# Defect formation energy and density of states near the Fermi level across a set of point defects in crystals that contain sulfur

The 11 point defects in crystals that contain sulfur in the following table are characterised by their defect formation energy and density of states near the Fermi level, each value being the result of a calculation with PBE+D3(BJ) in GPAW.

| crystal | crystal structure | defect | defect formation energy (eV) | DOS within 0.4 eV of the Fermi level (states/eV per atom) |
|---|---|---|---|---|
| NbMo3S8 | P-6m2 | S vacancy (site 3 of 4), cell of 35 atoms | 3.35 | 0.238 |
| TiMoSe2S2 | P3m1 | Ti-on-Mo antisite, cell of 24 atoms | -0.40 | 0.504 |
| Ta2WMoS8 | Pmm2 | S vacancy (site 2 of 4), cell of 23 atoms | 3.16 | 0.249 |
| VMoSe3S | P3m1 | V-on-Mo antisite, cell of 24 atoms | 0.20 | 0.459 |
| TaWSe3S | P3m1 | Se interstitial, cell of 25 atoms | 2.38 | 0.158 |
| VWS4 | P-6m2 | W vacancy, cell of 23 atoms | 6.45 | 0.587 |
| Ta2PdS6 | C2/m | S vacancy (site 2 of 3), cell of 26 atoms | 2.82 | 0.260 |
| HfReSe2S2 | P-6m2 | Se vacancy, cell of 23 atoms | 2.63 | 0.534 |
| NbWSe2S2 | P-6m2 | Se-on-W antisite, cell of 24 atoms | 5.12 | 0.515 |
| Pt2Se3S | P3m1 | Se vacancy (site 1 of 3), cell of 23 atoms | 2.06 | 0.310 |
| HfSeS | P-6m2 | S vacancy, cell of 23 atoms | 2.11 | 0.192 |

The highest defect formation energy in the table belongs to the W vacancy in VWS4 and the lowest to the Ti-on-Mo antisite in TiMoSe2S2, the two values being 6.45 eV and -0.40 eV. As far as this set of crystals is concerned, the defect formation energy gives no clear indication of the density of states near the Fermi level. The defects considered here are neutral, and their energies refer to atoms exchanged with the pure elements.